Computed values for films that contain titanium: work function and density of states near the Fermi level

Here is what I got for 13 films that contain titanium. The table lists their work function and density of states near the Fermi level, all calculated with PBE in VASP. For the structures I used PBEsol relaxations done in advance, with a different method from the one used here.

| crystal | crystal structure | film | work function (eV) | DOS within 0.2 eV of the Fermi level (states/eV per atom) |
|---|---|---|---|---|
| Ti2CN(110) | P4/mmm | 4.2 Å | 3.06 | 0.4 |
| HfTi2N3(001) | Immm | 18.3 Å | 3.22 | 0.4 |
| ZrTiSn2(100) | Pmn2_1 | 8.5 Å | 3.85 | 0.8 |
| TiSiGe(001) | C2/c | 6.5 Å | 3.94 | 1.0 |
| Ti2SiGe(010) | C2/m | 7.3 Å | 3.97 | 0.8 |
| TiAl2Ag(110) | P4/mmm | 4.1 Å | 4.04 | 0.8 |
| TiVSi2(100) | Immm | 5.1 Å | 4.08 | 0.8 |
| TiSb2(101) | I4/mcm | 10.8 Å | 4.18 | 0.6 |
| TiGaNiRu(110) | P4mm | 4.3 Å | 4.54 | 0.8 |
| TiAlRu2(110) | Heusler | 6.4 Å | 4.61 | 0.7 |
| Ti4Al6Ni5Ru5(110) | – | 10 Å, Ti at the surface | 4.70 | 0.7 |
| TiIrSi2(010) | P2_1/m | 8.0 Å | 4.77 | 0.6 |
| TiRu2SiGe2(001) | – | 12 Å, Si at the surface | 4.95 | 0.5 |

Of all the entries, TiRu2SiGe2(001) comes out with the largest work function (4.95 eV), while the smallest work function belongs to Ti2CN(110) (3.06 eV). In this set, the density of states near the Fermi level and the work function don't seem to be connected in any obvious way. The mean work function is 4.70 eV among the 4 crystals that contain ruthenium, against 3.90 eV among those that don't.